Survey of crystals of space group P4_2/nmc: elastic constant C44, lattice parameter a and Young's modulus

The table lists the elastic constant C44, lattice parameter a and Young's modulus of 8 crystals of space group P4_2/nmc, all calculated with rVV10 in the unnamed plane-wave code.

| crystal | C44 (GPa) | a (Å) | Young's modulus (GPa) |
|---|---|---|---|
| CuI2 | 10 | 4.0237 | 19 |
| SiS2 | 11 | 3.3986 | 52 |
| SnS2 | 13 | 3.8294 | 37 |
| HgI2 | 6 | 4.4768 | 14 |
| ZnI2 | 10 | 4.1956 | 23 |
| CdI2 | 8 | 4.4337 | 16 |
| MgI2 | 8 | 4.3504 | 17 |
| GeS2 | 11 | 3.5398 | 45 |

As a rule, though not without exceptions, a larger lattice parameter a goes with a lower Young's modulus in this table. The tendency does not hold for ZnI2 and CuI2. The lattice parameter a of ZnI2 is larger (4.1956 Å against 4.0237 Å), but its Young's modulus is higher (23 GPa against 19 GPa). The series ZnI2 23 GPa, CdI2 16 GPa, HgI2 14 GPa replaces one element by the next one down its group. The Young's modulus decreases at every step. Among the 3 crystals that contain sulfur, the mean Young's modulus is 45 GPa. The other crystals give a mean of 18 GPa. SiS2 has the highest Young's modulus in the table, 52 GPa, and HgI2 has the lowest, at 14 GPa.